## Crystals of three elements: densities of states near the Fermi level

For 21 crystals of three elements, the densities of states near the Fermi level were calculated with SCAN, using VASP. The results are collected in the table that follows. The atomic positions and cell shapes come from a prior relaxation at the PBEsol level. Unlike the other columns, the mean atomic mass was not calculated but derived from each formula.

```
crystal    structure  mean atomic mass (u)  DOS within 0.2 eV of the Fermi level (states/eV per atom)
TiCo4Mo        F-43m                 63.26                                                       0.71
FeCoSi4         R-3m                 37.85                                                       0.56
RuWN2           P3m1                 78.23                                                       0.55
TlCu2S2       I4/mmm                 79.12                                                       0.52
AuRhPb4         I422                188.11                                                       0.50
Ti2PbC      P6_3/mmc                 78.74                                                       0.49
LaPt2Si         R-3m                139.29                                                       0.43
In3AuP4         Pmmm                 83.17                                                       0.34
NiRuSi4         R-3m                 45.35                                                       0.33
Zr3Hf2N5      I4/mmm                 70.07                                                       0.30
FeCoB2         I-4m2                 34.10                                                       0.30
Cu3Ag3Sn2         Pm                 93.96                                                       0.27
CdSiAs2          R3m                 72.58                                                       0.25
AlW2N3          Immm                 72.78                                                       0.25
Pt4Si3Ge          Pm                117.15                                                       0.22
In4Sb3N         P3m1                104.82                                                       0.19
Al3CuIr         P3m1                 67.34                                                       0.19
ZrTiC2          Pmmn                 40.78                                                       0.14
Ga2AsN          P3m1                 57.09                                                       0.11
Al4AsN3          R3m                 28.11                                                       0.10
Ta3Nb2N5          Cm                 79.87                                                       0.04
```

Among these crystals, TiCo4Mo has the highest density of states near the Fermi level, at 0.71 states/eV per atom, and Ta3Nb2N5 the lowest, at 0.04 states/eV per atom. The density of states near the Fermi level does not appear to follow the mean atomic mass in any recognisable way here. Although their mean atomic masses are almost equal (78.74 u for Ti2PbC, 79.87 u for Ta3Nb2N5), the two differ markedly in density of states near the Fermi level, at 0.49 states/eV per atom and 0.04 states/eV per atom. Those 3 crystals that contain cobalt average 0.52 states/eV per atom in density of states near the Fermi level, while the remaining ones average 0.29 states/eV per atom.